Results for crystals of two elements: Fermi velocity, density and density of states near the Fermi level

This table holds calculated Fermi velocity, density and density of states near the Fermi level for 9 crystals of two elements. The calculations were done in the unnamed plane-wave code at the r2SCAN level. Mind that the mean atomic mass is not calculated here. It is fixed by the chemical formula.

\begin{tabular}{lrrrrr}
\hline
crystal & structure & mean Fermi velocity (×10⁵ m/s) & density (g/cm³) & mean atomic mass (u) & DOS within 0.2 eV of the Fermi level (states/eV per atom) \\
\hline
Sc2C & R-3m & 1.926 & 3.184 & 33.97 & 0.61 \\
TiNi & P2\_1/m & 2.646 & 6.547 & 53.28 & 0.49 \\
TiMo & Cmmm & 4.593 & 7.553 & 71.91 & 1.12 \\
Cu2Sn & I4/mmm & 11.466 & 8.770 & 81.93 & 0.26 \\
NbRh & NiAs type & 4.475 & 9.146 & 97.91 & 0.75 \\
RhTe2 & CdI2 type & 6.127 & 8.013 & 119.37 & 0.52 \\
Pt2Si & I4/mmm & 11.172 & 14.986 & 139.41 & 0.23 \\
PtRh & P4/nmm & 3.577 & 17.042 & 149.00 & 1.57 \\
Ta2Mo & I4/mmm & 4.956 & 14.820 & 152.62 & 0.91 \\
\hline
\end{tabular}

- Of the crystals in the table, PtRh has the highest density (17.042 g/cm³) and Sc2C the lowest (3.184 g/cm³).
- In most cases, the crystals with a higher mean atomic mass are also those with a higher density.
- The tendency does not hold for RhTe2 and Cu2Sn. With 119.37 u against 81.93 u, RhTe2 has the higher mean atomic mass, but with 8.013 g/cm³ against 8.770 g/cm³, its density is lower.
- Although the atoms of RhTe2 are heavier than those of Cu2Sn, RhTe2 is the less dense crystal. This is explained by the space its atoms occupy: the volume per atom is 24.738 Å³ for RhTe2 and 15.514 Å³ for Cu2Sn. Since density is mean atomic mass over volume per atom, the larger volume outweighs the heavier atoms.